Values of lattice parameter a and formation energy are given for 9 crystals of space group Pm-3n. They were obtained from PBEsol calculations run in VASP. Mean atomic masses are derived from the formulas, not from the calculations.

\begin{tabular}{lrrr}
\hline
crystal & a (Å) & formation energy (eV/atom) & mean atomic mass (u) \\
\hline
VPb3 & 5.907 & 0.50 & 168.14 \\
Zr3Tl & 5.585 & -0.19 & 119.51 \\
V3Ni & 4.610 & -0.17 & 52.88 \\
Hf3Pt & 5.328 & -0.56 & 182.64 \\
TcW3 & 4.983 & 0.06 & 162.13 \\
ReW3 & 4.997 & 0.03 & 184.43 \\
TaMo3 & 5.059 & 0.08 & 117.20 \\
MgTa3 & 5.231 & 0.35 & 141.79 \\
V3Pd & 4.751 & -0.16 & 64.81 \\
\hline
\end{tabular}

Within this set, the lattice parameter a gives no useful indication of the formation energy.